**Comparing mean nearest-neighbour distance, product of resistivity and mean free path and density of states near the Fermi level across crystals of space group I4/mmm**

The table below lists the mean nearest-neighbour distance, product of resistivity and mean free path and density of states near the Fermi level of 10 crystals of space group I4/mmm, and every value in it was calculated with PBE in GPAW 26.7.0.

\begin{tabular}{lrrr}
\hline
crystal & mean nearest-neighbour distance (Å) & resistivity × mean free path (×10⁻¹⁶ Ω m²) & DOS within 0.2 eV of the Fermi level (states/eV per atom) \\
\hline
Sc2Ge2B & 2.2618 & 15.5 & 0.58 \\
Pd2Si & 2.4864 & 10.2 & 0.42 \\
MoSi2 & 2.6073 & 54.5 & 0.09 \\
WSi2 & 2.6160 & 47.9 & 0.09 \\
Al3Ni & 2.7152 & 7.3 & 0.51 \\
CaGa4 & 2.7242 & 21.5 & 0.23 \\
NbMo2 & 2.7557 & 8.3 & 0.49 \\
SrGa4 & 2.7776 & 23.3 & 0.25 \\
TaAs2 & 2.7831 & 7.6 & 0.47 \\
SrAl4 & 2.8074 & 22.0 & 0.25 \\
\hline
\end{tabular}

If we sort the table by product of resistivity and mean free path, MoSi2 comes out on top with 54.5 ×10⁻¹⁶ Ω m², and Al3Ni sits at the bottom with 7.3 ×10⁻¹⁶ Ω m². As a rule of thumb for this table, a higher density of states near the Fermi level mostly comes with a smaller product of resistivity and mean free path, even if not every pair of crystals follows it. We should not expect the rule to hold for every pair. For Sc2Ge2B and TaAs2, the density of states near the Fermi level values are 0.58 states/eV per atom and 0.47 states/eV per atom, so Sc2Ge2B has the higher one, but the product of resistivity and mean free path values are 15.5 ×10⁻¹⁶ Ω m² and 7.6 ×10⁻¹⁶ Ω m², and the product of resistivity and mean free path of Sc2Ge2B is larger.